### A comparison of crystals of space group Cmcm by shear modulus and density

In the table I have put together the shear modulus and density of 7 crystals of space group Cmcm. I calculated every value myself in SevenNet at the SevenNet-0+D3(BJ) level.

```
crystal   shear modulus (GPa)  density (g/cm³)
YScInN3                  87.0             6.22
MgHf2O5                  59.2             7.22
Y3NbO7                   74.8             5.40
RbKNiO2                  13.7             3.39
LaY2NbO7                 73.2             5.74
RbBF4                     4.2             2.65
MgZr2O5                  53.8             4.35
```

At the top of the range for density is MgHf2O5 with 7.22 g/cm³, and at the bottom is RbBF4 with 2.65 g/cm³. When I compared the shear modulus with the density, a higher shear modulus was most of the time linked to a higher density. I noticed at least one case that does not fit. With 74.8 GPa, the shear modulus of Y3NbO7 is higher than the 59.2 GPa of MgHf2O5, but the density of Y3NbO7 is lower, at 5.40 g/cm³ against 7.22 g/cm³. The mean density is 5.79 g/cm³ among the 3 crystals that contain yttrium and 4.40 g/cm³ among those that do not.